### A table of minimum direct gaps for crystals of four elements

The table below lists the minimum direct gaps of 13 crystals of four elements, calculated with HSE06 in the unnamed code. The structures themselves were relaxed with PBEsol, not with the method used for the values. Unlike the other columns, the mean atomic mass comes from the chemical formula, not from the calculations.

| crystal | mean atomic mass (u) | minimum direct gap (eV) |
|---|---|---|
| Be2CdHgS4 (P3m1) | 57.4 | 1.889 |
| CrAg6GeS8 (Pm) | 64.3 | 1.057 |
| Lu2MgHfO6 (R3) | 64.9 | 6.344 |
| Ca2LaTaO6 (Pmm2) | 49.6 | 4.020 |
| LuScTa2O8 (Cm) | 59.2 | 5.335 |
| Cs2TiBr3Cl3 (R3m) | 73.3 | 2.942 |
| CdHgTeSe (R3m) | 129.9 | 0.166 |
| AlIn2BN4 (I-4) | 40.4 | 2.646 |
| ZnCdSn2O6 (R3) | 51.1 | 3.043 |
| BaCaHf2O6 (P4/mmm) | 63.0 | 5.535 |
| ScAl2InO6 (I-42m) | 31.0 | 3.180 |
| K2TiMoO6 (Amm2) | 31.8 | 2.545 |
| SrSc2HfO6 (Pmc2_1) | 45.2 | 5.806 |

The mean atomic mass does not follow the minimum direct gap in any clear way here. Lu2MgHfO6 has the largest minimum direct gap, 6.344 eV, and CdHgTeSe the smallest, 0.166 eV. Take the 3 crystals that contain hafnium. Their mean minimum direct gap is 5.895 eV, against 2.682 eV for the others.